We calculated the Young's modulus and density of 9 crystals of three elements with PET-OMat-S in UPET. The results are collected in the table.

| crystal | structure | Young's modulus (GPa) | density (g/cm³) |
|---|---|---|---|
| Nb3CN2 | Immm | 368 | 7.83 |
| Al5NiRh4 | P4/m | 117 | 7.58 |
| Si4Ge5Pb | Cm | 97 | 4.76 |
| Mg2SeS | P-4m2 | 46 | 2.65 |
| Zn3Cd3P4 | P-43m | 46 | 5.07 |
| Al2InN3 | P-3m1 | 320 | 5.88 |
| Al2Co2Cu3 | R3m | 133 | 6.94 |
| Mn3FeCo12 | P4/mmm | 334 | 9.42 |
| Mn2AlP | P2_1 | 222 | 5.73 |

In general, the Young's modulus is higher where the density is higher. Al5NiRh4 and Al2InN3 run against this tendency. The density is 7.58 g/cm³ for Al5NiRh4 and 5.88 g/cm³ for Al2InN3, but the Young's modulus of Al5NiRh4, 117 GPa, is lower than that of Al2InN3, 320 GPa. Mn3FeCo12 shows the highest density in the table, 9.42 g/cm³, while Mg2SeS shows the lowest, 2.65 g/cm³.